Computed volume per atom and density for elemental crystals

For 11 elemental crystals, we calculated the volume per atom and density with PBE, using the unnamed code. The results are collected in the table below. It is known that PBE usually gives slightly too large volumes and, as a result, slightly too low densities.

```
crystal  structure  volume per atom (Å³)  density (g/cm³)
W            Pm-3m                  18.3            16.64
Rh           P-3m1                  14.1            12.14
Pb             hcp                  31.8            10.83
Cu            R-3m                  12.0             8.81
Ge           Pm-3m                  19.9             6.05
As          P4/mbm                  22.1             5.64
I             R-3m                  41.5             5.07
Ge            Cmme                  25.2             4.79
Ba        P6_3/mmc                  64.1             3.56
Cl             hcp                  22.9             2.58
Ca           Ia-3d                  50.8             1.31
```

The density and the volume per atom broadly move in opposite directions: a higher density usually goes with a smaller volume per atom. Pb runs against this trend. Its density is higher than that of As (10.83 g/cm³ against 5.64 g/cm³), yet its volume per atom is larger (31.8 Å³ against 22.1 Å³).

The density of Pb exceeds that of As even though each atom in Pb occupies more room. This is explained by the mean atomic mass of 207 u for Pb, compared with 75 u for As, since the density is the mean atomic mass over the volume per atom. Among these crystals, W has the highest density, 16.64 g/cm³, and Ca the lowest, 1.31 g/cm³.